For 10 point defects in crystals that contain tungsten, the maximum shift of a host atom, defect formation energy and density of states near the Fermi level were computed with PBEsol in the unnamed code, and the results appear in the table.

```
crystal    crystal structure                                               defect  max. shift of a host atom (Å)  defect formation energy (eV)  DOS within 0.4 eV of the Fermi level (states/eV per atom)
WP2                     C2/m                     P interstitial, cell of 37 atoms                          0.890                          4.89                                                      0.302
Hf3W3C5                   Cm            W vacancy (site 2 of 2), cell of 32 atoms                          0.107                          3.52                                                      0.313
NbW2Mo2C5               P3m1           C vacancy (next to 6 Mo), cell of 39 atoms                          0.032                          2.16                                                      0.332
TiIr2WO8                Immm   O vacancy (next to 2 Ir and 1 W), cell of 23 atoms                          0.109                          4.05                                                      0.334
TaWMo2N4               P-6m2  N vacancy (next to 3 Mo and 3 Ta), cell of 31 atoms                          0.033                          3.26                                                      0.387
WMoB                    P3m1                          B vacancy, cell of 26 atoms                          0.072                          2.23                                                      0.502
V3Al2WC2                P3m1                          W vacancy, cell of 31 atoms                          0.093                          2.17                                                      0.514
NbWSe2S2                   –                   W vacancy, sheet, cell of 35 atoms                          0.275                          5.12                                                      0.520
WMo3                  P4/mmm                   Mo-on-W antisite, cell of 32 atoms                          0.003                          0.03                                                      0.604
ZrHfWMo3                 R3m                  Mo-on-Hf antisite, cell of 24 atoms                          0.020                          1.74                                                      0.625
```

Broadly, the crystals with the higher defect formation energies were also those with the larger maximum shifts of a host atom. Not every pair followed this tendency. The N vacancy in TaWMo2N4 had the higher defect formation energy (3.26 eV against 2.17 eV for the W vacancy in V3Al2WC2), yet its maximum shift of a host atom was smaller: 0.033 Å against 0.093 Å. At one end of the range was the P interstitial in WP2, with a maximum shift of a host atom of 0.890 Å. At the other was the Mo-on-W antisite in WMo3, with 0.003 Å. The energies given were for neutral defects, measured against the pure elements as the source and sink of atoms.